I ran SevenNet-0+D3(BJ) calculations in SevenNet for 11 crystals of three elements, and the table gives the resulting Poisson's ratio, Debye temperature and shear modulus.

```
crystal                    Poisson's ratio  elastic Debye temperature (K)  shear modulus (GPa)
Ta5NbO15 (P1)                       0.3135                         376.15                   53
Al5As4P (R3m)                       0.3104                         372.36                   34
CdTiO3 (R3c)                        0.3274                         433.01                   52
CdCS3 (R-3c)                        0.4006                         222.28                   12
In3As2P (I-4m2)                     0.3288                         224.16                   22
CsSrI3 (cubic perovskite)           0.3473                          99.83                    5
TiPdGe (half-Heusler)               0.4645                         155.60                   10
MgHg3O4 (Pm)                        0.4475                         144.94                   10
TaGaO4 (P2/c)                       0.3203                         472.75                   79
KTaO3 (cubic perovskite)            0.2467                         578.11                  116
Al5Sb4As (Imm2)                     0.3490                         238.51                   19
```

- Crystals with a higher shear modulus mostly had a higher Debye temperature as well.
- Ta5NbO15 and CdTiO3 did not fit this. The shear modulus of Ta5NbO15 was higher (53 GPa against 52 GPa), but its Debye temperature was lower, 376.15 K against 433.01 K.
- For the 3 crystals that contain tantalum, the shear modulus averaged 83 GPa, compared with 20 GPa for the remaining ones.